**Point defects in crystals that contain iron: calculated density of states near the Fermi level and maximum atomic spin moment**

We calculate the density of states near the Fermi level and maximum atomic spin moment of 13 point defects in crystals that contain iron with AM05, using SIESTA, and collect the results in the table below. The structures come from an earlier relaxation with PBEsol, not with the method used here.

| crystal | crystal structure | defect | DOS within 0.4 eV of the Fermi level (states/eV per atom) | max. spin moment of an atom (μB) |
|---|---|---|---|---|
| KLaTaFeO6 | P4mm | O vacancy (site 4 of 4), cell of 29 atoms | 0.275 | 3.53 |
| MnFeNi4Pd2 | Pm | 12.5% Pt | 0.861 | 3.53 |
| FePd3 | Cu3Au type | Fe-on-Pd antisite, cell of 32 atoms | 0.939 | 3.21 |
| Fe3Co2Ni | P4/mmm | 16.7% Pt | 0.957 | 2.94 |
| Fe2Co2Ni7Pt | Pmm2 | 14.3% Cu | 1.039 | 2.84 |
| Fe5Co4Pd | P4/mmm | 25% Ru | 1.032 | 2.83 |
| MnFeCo3Ni3 | P-4m2 | 16.7% Cu | 1.156 | 2.72 |
| ZnFe2Ni3 | P4/mmm | 16.7% Pt | 0.722 | 2.68 |
| CrAl2FeCo4 | R-3m | 25% Cd | 0.824 | 2.66 |
| Fe7CoNi6 | P4/mmm | 16.7% Cu | 0.978 | 2.55 |
| Fe2CoNi | P4/mmm | 16.7% Mn | 1.190 | 2.53 |
| Hf6Ga2Fe | P-62m | Fe-on-Hf antisite (13-fold site), cell of 27 atoms | 0.974 | 2.34 |
| FeCoB2 | I-4m2 | 25% Cu | 0.559 | 1.15 |

The density of states near the Fermi level is highest for Fe2CoNi with 16.7% Mn, at 1.190 states/eV per atom, and lowest for the O vacancy in KLaTaFeO6, at 0.275 states/eV per atom. The maximum atomic spin moment goes up and down with no clear dependence on the density of states near the Fermi level. The 7 crystals that contain nickel have a mean density of states near the Fermi level of 0.986 states/eV per atom. The others average 0.767 states/eV per atom.